The following 12 crystals that contain chlorine are listed with their band gaps, as calculated in Quantum ESPRESSO with PW91. The calculations use structures relaxed earlier with PBEsol. Mean atomic mass is fixed by the formula and is not a calculated quantity.

| crystal | structure | band gap (eV) | mean atomic mass (u) |
|---|---|---|---|
| Na2MgCl4 | Pbam | 5.103 | 30.30 |
| Cs2SnCl6 | Fm-3m | 2.646 | 66.36 |
| LiAgCl2 | R-3m | 2.977 | 46.43 |
| K4TaInCl12 | R-3m | 1.710 | 48.75 |
| Na4MgCdCl8 | P2/m | 4.099 | 36.59 |
| Li2CuCl3 | P-3m1 | 2.464 | 30.63 |
| CsRbCl2 | P-3m1 | 5.067 | 72.32 |
| Cs2SnPbBr3Cl3 | Pmmm | 0.944 | 93.78 |
| NaCl | rock salt | 5.208 | 29.22 |
| Na2CdCl4 | Pbam | 3.747 | 42.88 |
| Hg2AsCl | P3m1 | 0.000 | 127.89 |
| K4ScTaCl12 | R-3m | 1.635 | 44.87 |

In most cases, the higher the mean atomic mass, the smaller the band gap. One exception: CsRbCl2, with mean atomic mass 72.32 u, has a band gap of 5.067 eV, while Li2CuCl3, with mean atomic mass 30.63 u, has 2.464 eV. So CsRbCl2 has the higher mean atomic mass but its band gap is larger. Likewise, Cs2SnCl6 has a higher mean atomic mass than K4ScTaCl12 (66.36 u against 44.87 u) and still a larger band gap (2.646 eV against 1.635 eV).